**Calculated band gap, density and volume per atom of crystals that contain yttrium**

Here you find 9 crystals that contain yttrium with their band gap, density and volume per atom, each calculated with PBE in VASP 6.6.1.

```
crystal    structure  band gap (eV)  density (g/cm³)  volume per atom (Å³)
YNbO4          P-4m2            1.7            5.806                  11.7
LiYCu4         F-43m            0.0            6.297                  15.4
LuY2ClO4      P4/mmm            1.5            5.621                  16.7
YInN2          P-4m2            0.5            5.585                  17.2
YHO2            Pnma            4.8            4.135                  12.2
NaYBi         I4/mmm            0.0            6.006                  29.6
YAlFe3Si    P6_3/mmc            0.0            5.853                  14.7
Y2ScInO6          R3            3.7            5.303                  13.6
SrYCuAgO5       P4mm            0.0            5.745                  13.7
```

In general, a higher density goes with a smaller band gap in this table. The tendency breaks for YNbO4 and YInN2. With 5.806 g/cm³ against 5.585 g/cm³, the density of YNbO4 is higher, yet its band gap (1.7 eV) is larger than that of YInN2 (0.5 eV). LiYCu4 has the highest density in the table, 6.297 g/cm³, and YHO2 has the lowest, 4.135 g/cm³. If you average the density over the 5 crystals that contain oxygen, you get 5.322 g/cm³. For the remaining crystals you get 5.935 g/cm³.